### Calculated minimum direct gaps for crystals of three elements

The rows hold 9 crystals of three elements. Their minimum direct gaps are calculated values, obtained with WC in Elk. The structures were relaxed beforehand with rev-vdW-DF2. Unlike the other values, mean atomic mass is taken directly from the formula.

```
crystal    structure  minimum direct gap (eV)  mean atomic mass (u)
B2PN           P-6m2                     0.52                 16.65
ZrSeS           P3m1                     1.18                 67.42
Ge4Se3S           Pm                     0.93                 69.94
Sc2Ge2Se5      P-3m1                     0.71                 70.00
CdPbO2          P4mm                     1.65                 87.90
WMo3Se8        P-6m2                     1.31                 91.95
HfSeS           P3m1                     1.51                 96.51
Sc2Ge2Te5      P-3m1                     0.81                 97.02
Pb4Se3S         Pmm2                     0.23                137.22
```

No crystal in the table exceeds CdPbO2 in minimum direct gap, at 1.65 eV. None falls below Pb4Se3S, at 0.23 eV. No clear link between mean atomic mass and minimum direct gap appears here.